I computed the mean nearest-neighbour distance and density of states near the Fermi level of 12 crystals that contain zinc at the r2SCAN+SOC level with the unnamed plane-wave code, and the table below summarizes the values. The mean atomic mass follows from the formula alone and is not a result of the calculations.

\begin{tabular}{lrrr}
\hline
crystal & mean nearest-neighbour distance (Å) & mean atomic mass (u) & DOS within 0.2 eV of the Fermi level (states/eV per atom) \\
\hline
Zn3GaN (Pm-3m) & 2.2391 & 55.97 & 0.42 \\
Zn2AlCu5 (I4/mmm) & 2.5556 & 59.43 & 0.26 \\
Y3Mg2Zn (P-3m1) & 3.1909 & 63.45 & 1.03 \\
BaZn2Ni (R3m) & 2.6385 & 81.70 & 0.63 \\
ZrZn4Sb2As2 (P4/mmm) & 2.6656 & 82.90 & 0.27 \\
Y3Zn2Pd (P4/mmm) & 3.0476 & 83.98 & 0.63 \\
Y3Zn2Ag (P4/mmm) & 3.0923 & 84.22 & 0.77 \\
LiZnAuSn (F-43m) & 2.8241 & 97.00 & 0.22 \\
ZnGaCuIr (I-4m2) & 2.6400 & 97.72 & 0.31 \\
Y3Zn2Au (P4/mmm) & 3.0720 & 99.07 & 0.67 \\
BaZn (CsCl type) & 3.5327 & 101.36 & 0.74 \\
ZrZn4Bi2As2 (P4/mmm) & 2.6885 & 102.28 & 0.32 \\
\hline
\end{tabular}

I obtain the highest density of states near the Fermi level for Y3Mg2Zn, with 1.03 states/eV per atom, and the lowest for LiZnAuSn, with 0.22 states/eV per atom. As a rule, though with some exceptions, I find a higher density of states near the Fermi level for crystals whose mean nearest-neighbour distance is larger. For LiZnAuSn and Zn3GaN, the trend is reversed: LiZnAuSn has the larger mean nearest-neighbour distance of the two (2.8241 Å and 2.2391 Å), but the density of states near the Fermi level of LiZnAuSn (0.22 states/eV per atom) is lower than that of Zn3GaN (0.42 states/eV per atom). I also find the tendency broken for ZrZn4Bi2As2 and BaZn2Ni. Here ZrZn4Bi2As2 has a mean nearest-neighbour distance of 2.6885 Å and BaZn2Ni one of 2.6385 Å, so the mean nearest-neighbour distance of ZrZn4Bi2As2 is larger, but the density of states near the Fermi level of ZrZn4Bi2As2 is lower, at 0.32 states/eV per atom against 0.63 states/eV per atom.